The following table gives 17 crystals that contain phosphorus together with their density and mean nearest-neighbour distance, as obtained from PET-OMat-S+D3(BJ) calculations run in UPET. The column with the mean atomic mass follows from the formula alone, not from the calculations.

```
crystal     structure  density (g/cm³)  mean nearest-neighbour distance (Å)  mean atomic mass (u)
Al6PN5          P-6m2              2.2                                1.904                  21.9
MgBe2P2         P-3m1              2.5                                2.272                  20.9
ScAl2GaP4          Pm              2.8                                2.378                  36.6
MgTi2P2O10     P2_1/c              3.2                                1.631                  22.8
CuSi2P3          Imm2              3.4                                2.224                  35.4
Sr3P2           P-3m1              3.6                                3.059                  65.0
Mg2SiPbP4         I-4              3.7                                2.360                  51.0
AlInP2            R3m              3.7                                2.401                  50.9
AlGaSbP          Pmm2              4.3                                2.460                  62.4
AlIn3P4            Cm              4.3                                2.453                  61.9
Ga4InP5           I-4              4.3                                2.377                  54.9
P2Se3            R-3m              4.8                                2.548                  59.8
Ga2In2SbP3       Amm2              4.9                                2.467                  73.0
Lu2PBrCl2        P2/m              4.9                                2.574                  88.6
In5As2P3          R3m              5.1                                2.570                  81.7
In4SbAsP2          Pm              5.2                                2.601                  89.7
B4Sb3P          P-43m              5.7                                2.101                  54.9
```

At one end of the range is B4Sb3P, whose density is highest in the table at 5.7 g/cm³, and at the other end is Al6PN5, whose density is lowest, at 2.2 g/cm³. Crystals with a higher mean atomic mass tend to have a higher density as well, although the trend is not strict.

One exception is worth pointing out: Sr3P2 has a higher mean atomic mass than B4Sb3P (65.0 u against 54.9 u), but its density is lower, 3.6 g/cm³ compared with 5.7 g/cm³. Although the atoms of Sr3P2 are heavier than those of B4Sb3P, Sr3P2 is the less dense crystal. This is because each atom occupies more space, 29.737 Å³ compared with 16.009 Å³. Density depends only on mass and volume per atom, so the larger volume more than makes up for the heavier atoms. It helps to split the table in two. Of the crystals, 4 contain antimony, and their mean density is 5.0 g/cm³, whereas the other crystals have a mean of 3.7 g/cm³.